Films with (100) faces: electron affinity, band gap, mean nearest-neighbour distance and surface energy

The table below lists the electron affinity, band gap, mean nearest-neighbour distance and surface energy of 7 films with (100) faces, all calculated with PBEsol in GPAW.

| crystal | crystal structure | film | electron affinity (eV) | band gap (eV) | mean nearest-neighbour distance (Å) | surface energy (J/m²) |
|---|---|---|---|---|---|---|
| TeSe(100) | C2 | 22.3 Å | 4.85 | 0.3 | 2.6135 | 0.5 |
| Ga3In2As5(100) | C2 | 13.9 Å | 3.90 | 0.8 | 2.5203 | 0.8 |
| Al2In3As5(100) | Imm2 | 4.2 Å | 3.75 | 1.6 | 2.4833 | 0.5 |
| MgZn4S5(100) | I-4 | 8.6 Å | 4.32 | 1.7 | 2.2222 | 1.0 |
| InB2P3(100) | Imm2 | 6.8 Å | 4.70 | 0.6 | 2.0392 | 0.9 |
| ZrO2(100) | P4_2/mnm | 9.7 Å | 3.61 | 4.0 | 1.9993 | 1.2 |
| SiO2(100) | rutile | 18.9 Å | 3.96 | 4.6 | 1.7605 | 1.3 |

The band gap is largest for SiO2(100), at 4.6 eV, and smallest for TeSe(100), at 0.3 eV. Crystals with a larger band gap mostly have a higher surface energy as well. Al2In3As5(100) and InB2P3(100) go against the tendency. Although the band gap of Al2In3As5(100) is larger (1.6 eV versus 0.6 eV), its surface energy is lower than that of InB2P3(100) (0.5 J/m² versus 0.9 J/m²). If we take the 3 crystals that contain indium, their band gap averages 1.0 eV. For the rest of the table the average is 2.6 eV.